We calculated the elastic constant C44 and isotopically pure lattice thermal conductivity at 300 K of 8 crystals that contain zinc with PET-OMat-S, using UPET. The values are collected below.

```
crystal        structure  C44 (GPa)  lattice thermal conductivity at 300 K, single isotopes (W/(m K))
ZnS               P6_3mc         30                                                             29.11
ZnBeS2            P6_3mc         39                                                             24.16
ZnSe         zinc blende         38                                                             16.79
MgZnSe2             P3m1         17                                                             11.80
Zn3Te2S             P3m1         21                                                              5.16
ZnCu2GeSe4           I-4         38                                                              4.95
ZnCd3Te2Se2         P3m1         14                                                              4.74
ZnCd3Te4            P3m1         13                                                              3.35
```

ZnBeS2 has the highest elastic constant C44, at 39 GPa. ZnCd3Te4 has the lowest, at 13 GPa. Crystals with a higher elastic constant C44 mostly have a higher isotopically pure lattice thermal conductivity at 300 K as well. An exception appears with ZnCu2GeSe4, whose elastic constant C44 of 38 GPa exceeds that of MgZnSe2 (17 GPa). Its isotopically pure lattice thermal conductivity at 300 K, 4.95 W/(m K), is nevertheless lower than that of MgZnSe2, 11.80 W/(m K).